Results for crystals that contain oxygen: shear modulus and elastic constant C44

The following 19 crystals that contain oxygen are shown with shear modulus and elastic constant C44. The calculations used MACE-MPA-0 and were run in MACE 0.3.16.

```json
[
  {"crystal": "HfSiO4", "structure": "F-43m", "shear modulus (GPa)": 20, "C44 (GPa)": 25.90},
  {"crystal": "SrCu3O4", "structure": "P4/mmm", "shear modulus (GPa)": 33, "C44 (GPa)": 12.00},
  {"crystal": "ScInCdO4", "structure": "R3m", "shear modulus (GPa)": 35, "C44 (GPa)": 25.29},
  {"crystal": "ZrZnSeO2", "structure": "P4/mmm", "shear modulus (GPa)": 35, "C44 (GPa)": 14.89},
  {"crystal": "CdCuO2", "structure": "P4/mmm", "shear modulus (GPa)": 39, "C44 (GPa)": 14.33},
  {"crystal": "AlGaIn2Cd2O8", "structure": "R3m", "shear modulus (GPa)": 40, "C44 (GPa)": 29.88},
  {"crystal": "La2YGaO6", "structure": "R-3", "shear modulus (GPa)": 43, "C44 (GPa)": 32.60},
  {"crystal": "YV2BiO8", "structure": "I-4", "shear modulus (GPa)": 51, "C44 (GPa)": 46.70},
  {"crystal": "LiAgIr2O6", "structure": "R3", "shear modulus (GPa)": 54, "C44 (GPa)": 72.96},
  {"crystal": "FeRuPb2O6", "structure": "Fm-3m", "shear modulus (GPa)": 56, "C44 (GPa)": 54.44},
  {"crystal": "LaLuSc2O6", "structure": "P-3m1", "shear modulus (GPa)": 61, "C44 (GPa)": 80.01},
  {"crystal": "InFeO3", "structure": "R32", "shear modulus (GPa)": 66, "C44 (GPa)": 63.83},
  {"crystal": "BaSrTaSnO6", "structure": "P4/mmm", "shear modulus (GPa)": 68, "C44 (GPa)": 59.23},
  {"crystal": "CsSbO3", "structure": "cubic perovskite", "shear modulus (GPa)": 71, "C44 (GPa)": 79.74},
  {"crystal": "Ca2Li2Mg2O5", "structure": "P-3m1", "shear modulus (GPa)": 76, "C44 (GPa)": 86.00},
  {"crystal": "Mg3ZnGe2O8", "structure": "R-3m", "shear modulus (GPa)": 85, "C44 (GPa)": 79.22},
  {"crystal": "Sr2TiNbO6", "structure": "Fm-3m", "shear modulus (GPa)": 89, "C44 (GPa)": 78.49},
  {"crystal": "WO3", "structure": "P4/nmm", "shear modulus (GPa)": 95, "C44 (GPa)": 61.26},
  {"crystal": "Hf3Nb2O10", "structure": "I4/mmm", "shear modulus (GPa)": 97, "C44 (GPa)": 50.05}
]
```

Of these crystals, Ca2Li2Mg2O5 has the highest elastic constant C44, at 86.00 GPa. SrCu3O4 has the lowest elastic constant C44, at 12.00 GPa. In general, the higher the elastic constant C44, the higher the shear modulus.

LaLuSc2O6 and Hf3Nb2O10 go against this. The elastic constant C44 of LaLuSc2O6 is higher, 80.01 GPa against 50.05 GPa. Yet its shear modulus is lower, 61 GPa against 97 GPa. Averaged over the 3 crystals that contain cadmium, the elastic constant C44 is 23.17 GPa. For the others it is 56.08 GPa.